We calculated the shear modulus and density for 8 crystals that contain tantalum with PET-OMat-S in UPET, and the results are listed below. Unlike the other columns, the mean atomic mass is not calculated from the crystal structure but from the formula alone.

```json
[
  {"crystal": "Ta3Mn3Sb2 (Pmm2)", "shear modulus (GPa)": 60.17, "density (g/cm³)": 11.720, "mean atomic mass (u)": 118.90},
  {"crystal": "TaBiSe4 (Cm)", "shear modulus (GPa)": 7.46, "density (g/cm³)": 6.557, "mean atomic mass (u)": 117.64},
  {"crystal": "Ta2Nb2Sb3As4P (Cm)", "shear modulus (GPa)": 70.04, "density (g/cm³)": 8.664, "mean atomic mass (u)": 103.64},
  {"crystal": "TaNbCo4 (F-43m)", "shear modulus (GPa)": 114.61, "density (g/cm³)": 11.162, "mean atomic mass (u)": 84.93},
  {"crystal": "Ti2Ta2CN (Cmm2)", "shear modulus (GPa)": 120.07, "density (g/cm³)": 10.037, "mean atomic mass (u)": 80.61},
  {"crystal": "TiTaPb2O6 (P4/mmm)", "shear modulus (GPa)": 75.95, "density (g/cm³)": 9.299, "mean atomic mass (u)": 73.92},
  {"crystal": "TaMo5N6 (Cm)", "shear modulus (GPa)": 152.90, "density (g/cm³)": 10.002, "mean atomic mass (u)": 62.06},
  {"crystal": "TaNb5N6 (Amm2)", "shear modulus (GPa)": 214.33, "density (g/cm³)": 9.108, "mean atomic mass (u)": 60.79}
]
```

The highest shear modulus belongs to TaNb5N6 (214.33 GPa), and the lowest to TaBiSe4 (7.46 GPa). As a general tendency, the shear modulus is lower where the mean atomic mass is higher. Here is one case that does not fit: the mean atomic mass is 118.90 u for Ta3Mn3Sb2 and 117.64 u for TaBiSe4, while the shear modulus is 60.17 GPa for Ta3Mn3Sb2 and 7.46 GPa for TaBiSe4, so Ta3Mn3Sb2 has the higher shear modulus of the two. The 3 crystals that contain nitrogen have a mean shear modulus of 162.43 GPa. For the others, the mean is 65.65 GPa.